Densities of states near the Fermi level for a set of crystals of three elements

Table contents: densities of states near the Fermi level of 9 crystals of three elements, from PBEsol calculations performed with SIESTA. The calculations used structures relaxed at the PBE+D3(BJ) level. Mean atomic mass is determined by the formula and was not computed.

| crystal | structure | mean atomic mass (u) | DOS within 0.2 eV of the Fermi level (states/eV per atom) |
|---|---|---|---|
| HfTaTe4 | P2/m | 144.97 | 0.49 |
| TaTeSe | R3m | 129.17 | 0.81 |
| WTeC | Cmc2_1 | 107.82 | 0.48 |
| LuNbSe6 | Pm | 92.71 | 0.25 |
| ZrSnSe4 | P2/m | 87.64 | 0.24 |
| HfSnS4 | C2/m | 70.91 | 0.10 |
| PtMoS4 | P-6m2 | 69.88 | 0.55 |
| VClO | Pmmn | 34.13 | 0.80 |
| CoNiO4 | P2/m | 30.27 | 0.51 |

Mean atomic mass varies independently of density of states near the Fermi level across the listed crystals, as far as the table shows. Despite similar density of states near the Fermi level (0.81 states/eV per atom for TaTeSe, 0.80 states/eV per atom for VClO), the mean atomic mass differs markedly: 129.17 u against 34.13 u. TaTeSe has the highest density of states near the Fermi level in the table (0.81 states/eV per atom), and HfSnS4 has the lowest density of states near the Fermi level (0.10 states/eV per atom).